Here you will find 18 crystals that contain calcium, each with its Young's modulus, minimum optical phonon frequency, formation energy and maximum zone-centre phonon frequency without LO shift. None of these values are measured. They come from SevenNet-0 calculations run in SevenNet 0.13.0.

```
crystal               Young's modulus (GPa)  min. optical phonon at Γ (cm⁻¹)  formation energy (eV/atom)  max. phonon at Γ, no LO shift (cm⁻¹)
Ca2TaAlO6 (Fm-3m)                    244.49                             −190                     −3.0607                                   915
Ca2SO (P4/mmm)                       110.79                             −115                     −2.3161                                   325
CaF2 (fluorite)                       90.09                              203                     −3.9022                                   294
Ca2ZrRuO6 (C2/m)                     158.12                               60                     −2.5192                                   721
Sr2Ca2Bi2O (Imm2)                     33.29                               36                     −1.5026                                   273
Ba2SrCaAg4Bi4 (C2/m)                  34.96                               29                     −0.6419                                   121
CaMg2CdTe4 (Cm)                       24.32                               29                     −0.9174                                   241
CaMnFeP2 (I-4m2)                     119.72                              158                     −0.8318                                   369
BaCaSn2O6 (Amm2)                     179.76                               62                     −2.1910                                   682
CaMgAsCl (Pmm2)                       40.72                               69                     −1.2875                                   298
CaTi2SnO6 (Fm-3m)                    226.30                             −189                     −2.6690                                   818
SrCa6Pb (P4/mmm)                      16.61                               23                     −0.1535                                   155
SrCa6Sn (P4/mmm)                      18.75                               35                     −0.1848                                   162
BaCaHf2O6 (Fm-3m)                    244.03                             −163                     −3.3464                                   823
CaCu2Sn2 (C2/m)                       39.11                               76                     −0.3348                                   195
Ca6SnO8 (Fm-3m)                      147.23                              120                     −2.7647                                   502
SrCaCdPt2 (Imm2)                      50.46                               59                     −0.7823                                   161
Ca3ZnSe4 (Pm-3m)                      65.12                             −109                     −1.5674                                   192
```

The Young's modulus ranges from 16.61 GPa for SrCa6Pb to 244.49 GPa for Ca2TaAlO6. Across the table, a higher Young's modulus tends to go with a higher maximum zone-centre phonon frequency without LO shift. SrCaCdPt2 and Sr2Ca2Bi2O go against this tendency. SrCaCdPt2 has the higher Young's modulus of the two (50.46 GPa against 33.29 GPa), yet its maximum zone-centre phonon frequency without LO shift (161 cm⁻¹) is lower than that of Sr2Ca2Bi2O (273 cm⁻¹). Likewise, the Young's modulus of Ba2SrCaAg4Bi4 (34.96 GPa) is higher than the Young's modulus of SrCa6Sn (18.75 GPa), whereas the maximum zone-centre phonon frequency without LO shift of Ba2SrCaAg4Bi4 (121 cm⁻¹) is lower than that of SrCa6Sn (162 cm⁻¹). On average, the Young's modulus is 168.00 GPa for the 8 crystals that contain oxygen, and 49.99 GPa for the rest.

When a frequency in the phonon table is negative, read it as imaginary. This indicates that the crystal is not stable in the structure we computed.